Calculated volume per atom, density and formation energy for crystals of space group Pm-3m

For 9 crystals of space group Pm-3m, the volume per atom, density and formation energy below were calculated with r2SCAN in GPAW. Mean atomic mass comes from the formula, not from the calculations.

```json
[
  {"crystal": "Ca3MgSe4", "volume per atom (Å³)": 24.97, "mean atomic mass (u)": 57.6, "density (g/cm³)": 3.827, "formation energy (eV/atom)": -2.057},
  {"crystal": "Sc4AsP3", "volume per atom (Å³)": 19.25, "mean atomic mass (u)": 43.5, "density (g/cm³)": 3.749, "formation energy (eV/atom)": -1.693},
  {"crystal": "Ca3SiO", "volume per atom (Å³)": 20.85, "mean atomic mass (u)": 32.9, "density (g/cm³)": 2.618, "formation energy (eV/atom)": -1.623},
  {"crystal": "Ba3SnO", "volume per atom (Å³)": 33.12, "mean atomic mass (u)": 109.3, "density (g/cm³)": 5.482, "formation energy (eV/atom)": -1.587},
  {"crystal": "Mg3SiO", "volume per atom (Å³)": 14.69, "mean atomic mass (u)": 23.4, "density (g/cm³)": 2.645, "formation energy (eV/atom)": -1.109},
  {"crystal": "TiTa3C4", "volume per atom (Å³)": 10.90, "mean atomic mass (u)": 79.8, "density (g/cm³)": 12.162, "formation energy (eV/atom)": -0.858},
  {"crystal": "MgPb3Se4", "volume per atom (Å³)": 27.61, "mean atomic mass (u)": 120.2, "density (g/cm³)": 7.229, "formation energy (eV/atom)": -0.780},
  {"crystal": "Ta3WC4", "volume per atom (Å³)": 10.93, "mean atomic mass (u)": 96.8, "density (g/cm³)": 14.719, "formation energy (eV/atom)": -0.489},
  {"crystal": "Al4As3P", "volume per atom (Å³)": 17.72, "mean atomic mass (u)": 45.5, "density (g/cm³)": 4.261, "formation energy (eV/atom)": -0.282}
]
```

The density is highest for Ta3WC4 (14.719 g/cm³) and lowest for Ca3SiO (2.618 g/cm³). Mean atomic mass and density mostly rise together here. Ba3SnO runs against this: its mean atomic mass is higher than that of TiTa3C4 (109.3 u against 79.8 u), but its density is lower (5.482 g/cm³ against 12.162 g/cm³). Why Ba3SnO is less dense than TiTa3C4: its volume per atom is 33.12 Å³, against 10.90 Å³. This more than offsets its heavier atoms, as density equals mean atomic mass divided by volume per atom.